Density of states near the Fermi level and mean nearest-neighbour distance of crystals that contain gold

The density of states near the Fermi level and mean nearest-neighbour distance given here for 8 crystals that contain gold are results of PBEsol calculations carried out with the unnamed plane-wave code.

| crystal | structure | DOS within 0.2 eV of the Fermi level (states/eV per atom) | mean nearest-neighbour distance (Å) |
|---|---|---|---|
| In2AuP3 | P3m1 | 0.494 | 2.4690 |
| In3Co4Au | P-6m2 | 1.083 | 2.5667 |
| Au3Pd3Sn2 | R-3m | 0.380 | 2.7356 |
| NiAuPd4Sn2 | Pmmm | 0.457 | 2.7673 |
| InAu3 | Cu3Au type | 0.314 | 2.9379 |
| Au3Sb | P-6m2 | 0.359 | 2.8742 |
| CuAuTe2 | R-3m | 0.482 | 2.7436 |
| In2Au | P4/mmm | 0.336 | 2.8656 |

The mean nearest-neighbour distance ranges from 2.4690 Å for In2AuP3 to 2.9379 Å for InAu3. Where the mean nearest-neighbour distance is larger, the density of states near the Fermi level is usually lower. This does not hold for In3Co4Au and In2AuP3. The mean nearest-neighbour distance of In3Co4Au is larger, 2.5667 Å against 2.4690 Å, while its density of states near the Fermi level is higher, 1.083 states/eV per atom against 0.494 states/eV per atom.